The table lists 9 point defects in crystals that contain silicon with their maximum shift of a host atom, outward shift of the neighbours and density of states near the Fermi level. Every value comes from my PBEsol calculations in Quantum ESPRESSO 7.5.

\begin{tabular}{lrrrrr}
\hline
crystal & crystal structure & defect & max. shift of a host atom (Å) & mean outward shift of neighbours (Å) & DOS within 0.4 eV of the Fermi level (states/eV per atom) \\
\hline
NbSi2 & P6\_222 & Nb vacancy, cell of 26 atoms & 0.15 & -0.06 & 0.32 \\
ZrCuSi2 & P4/nmm & Zr vacancy, cell of 31 atoms & 0.11 & -0.06 & 0.39 \\
TiSi & Cmmm & Si-on-Ti antisite, +0.8\% biaxial strain in the (010) plane, cell of 32 atoms & 0.23 & -0.03 & 0.61 \\
W2Mo2Si7Ge & Pm & Si vacancy (site 1 of 7), cell of 23 atoms & 0.14 & -0.03 & 0.38 \\
Si7C & P-4m2 & C vacancy, cell of 31 atoms & 0.36 & 0.00 & 0.11 \\
TaWMo2Si8 & Pmmm & Si vacancy (next to 4 Mo, 5 Si and 1 Ta), cell of 23 atoms & 0.13 & 0.00 & 0.35 \\
PdPtSi & I-4m2 & Si-on-Pd antisite, cell of 24 atoms & 0.05 & 0.02 & 0.42 \\
SiGe2C & P-4m2 & Ge-on-Si antisite, cell of 32 atoms & 0.03 & 0.03 & 0.10 \\
BaSi & Cmcm & Si vacancy, cell of 27 atoms & 0.16 & 0.09 & 0.51 \\
\hline
\end{tabular}

As far as I can tell, knowing the outward shift of the neighbours of a crystal in this set tells you little about its maximum shift of a host atom.